We calculated the volume per atom and density of 12 crystals that contain gallium with PET-OMat-S in UPET 0.3.1. The table reports the results. The formula alone fixes the mean atomic mass listed in the table.

| crystal | structure | mean atomic mass (u) | volume per atom (Å³) | density (g/cm³) |
|---|---|---|---|---|
| ZrHf2Ga | Pmm2 | 129 | 20.8 | 10.34 |
| Ga2NiPt | P4/mmm | 98 | 13.9 | 11.77 |
| TaNbGa6 | Cmmm | 87 | 16.1 | 8.95 |
| GaInSbP | Cm | 84 | 28.0 | 5.00 |
| AlGa4InAs6 | Cm | 73 | 24.7 | 4.88 |
| AlGa5As6 | C222 | 69 | 23.8 | 4.80 |
| Ga2In2AsP3 | Cm | 67 | 24.3 | 4.60 |
| GaFe3 | Fm-3m | 59 | 11.9 | 8.29 |
| Ga3InP4 | I-42m | 56 | 22.2 | 4.19 |
| Y2ScGaN4 | C2/m | 44 | 12.9 | 5.59 |
| ScAlGa2N4 | P-42m | 33 | 12.2 | 4.55 |
| Ti2AlGaO6 | R3 | 29 | 10.2 | 4.69 |

The mean atomic mass broadly follows the density. GaFe3 and AlGa4InAs6 form an exception. The density of GaFe3 (8.29 g/cm³) is higher than that of AlGa4InAs6 (4.88 g/cm³). Even so, the mean atomic mass of GaFe3 (59 u) is lower than that of AlGa4InAs6 (73 u). Density is mean atomic mass over volume per atom. The atoms of AlGa4InAs6 are heavier than those of GaFe3. The volume per atom of AlGa4InAs6, at 24.7 Å³, exceeds that of GaFe3, at 11.9 Å³, by a greater factor. Hence AlGa4InAs6 is the less dense of the two. Averaged over the 4 crystals that contain indium, the density is 4.67 g/cm³. For the remaining crystals the mean is 7.37 g/cm³.